Films with (110) faces: electron affinity, mean nearest-neighbour distance, ionisation energy and minimum direct gap

Listed are 8 films with (110) faces together with their electron affinity, mean nearest-neighbour distance, ionisation energy and minimum direct gap. The values were calculated in VASP 6.6.1 with rev-vdW-DF2.

| crystal | crystal structure | film | electron affinity (eV) | mean nearest-neighbour distance (Å) | ionisation energy (eV) | minimum direct gap (eV) |
|---|---|---|---|---|---|---|
| CdPb2Se3(110) | – | 13 Å, Cd at the surface | 5.1 | 2.82 | 5.3 | 0.5 |
| GePb2Se3(110) | – | 13 Å, Ge at the surface | 4.9 | 2.82 | 5.4 | 0.5 |
| SnPb2Se3(110) | – | 13 Å, Sn at the surface | 4.4 | 2.88 | 5.1 | 0.8 |
| GaSb(110) | zinc blende | 10.8 Å | 4.3 | 2.67 | 4.6 | 0.6 |
| PbSe(110) | – | 13 Å, Pb at the surface | 4.1 | 2.91 | 4.9 | 0.8 |
| SnSe(110) | rock salt | 8.4 Å | 4.0 | 2.80 | 4.7 | 0.8 |
| MgSn2PbS4(110) | – | 12 Å, Mg at the surface | 3.4 | 2.61 | 4.4 | 1.1 |
| PbSnS2(110) | – | 12 Å, Pb at the surface | 3.3 | 2.68 | 4.3 | 1.0 |

Crystals with a larger minimum direct gap tend, on the whole, to have a smaller electron affinity. SnPb2Se3(110) and GaSb(110) illustrate that the relation is not strict: SnPb2Se3(110) has the larger minimum direct gap of the two (0.8 eV against 0.6 eV), yet the larger electron affinity (4.4 eV against 4.3 eV).